Crystals that contain beryllium compared by mean nearest-neighbour distance and density

For 7 crystals that contain beryllium, mean nearest-neighbour distance and density were computed using PET-MAD-S 1.6 in UPET, and the results are collected below. No calculation lies behind the mean atomic mass. It is fixed by the composition in the formula.

| crystal | mean atomic mass (u) | mean nearest-neighbour distance (Å) | density (g/cm³) |
|---|---|---|---|
| Mg2BeCd4Se7 (R3m) | 75.7 | 2.53 | 4.76 |
| BeCd3SeS3 (P3m1) | 65.2 | 2.41 | 4.64 |
| MgBe2As2 (P-3m1) | 38.4 | 2.39 | 4.01 |
| CaBe2P2 (P-3m1) | 24.0 | 2.35 | 2.48 |
| BeCdSn2P4 (I-4) | 60.3 | 2.34 | 4.43 |
| MgBeSe2 (P3m1) | 47.8 | 2.32 | 3.67 |
| ZnBe2H6 (C222) | 9.9 | 1.45 | 1.61 |

Of all entries, Mg2BeCd4Se7 has the highest density (4.76 g/cm³) and ZnBe2H6 the lowest (1.61 g/cm³). Sorting by density puts the crystals roughly, but not strictly, in order of rising mean atomic mass. Not every pair fits. MgBe2As2 has 4.01 g/cm³ for the density and MgBeSe2 has 3.67 g/cm³, but the mean atomic mass of MgBe2As2 (38.4 u) is lower than that of MgBeSe2 (47.8 u). MgBeSe2 is less dense than MgBe2As2 although its atoms are heavier. They take up more room: 21.6 Å³ per atom against 15.9 Å³. Since density is mean atomic mass over volume per atom, that accounts for it.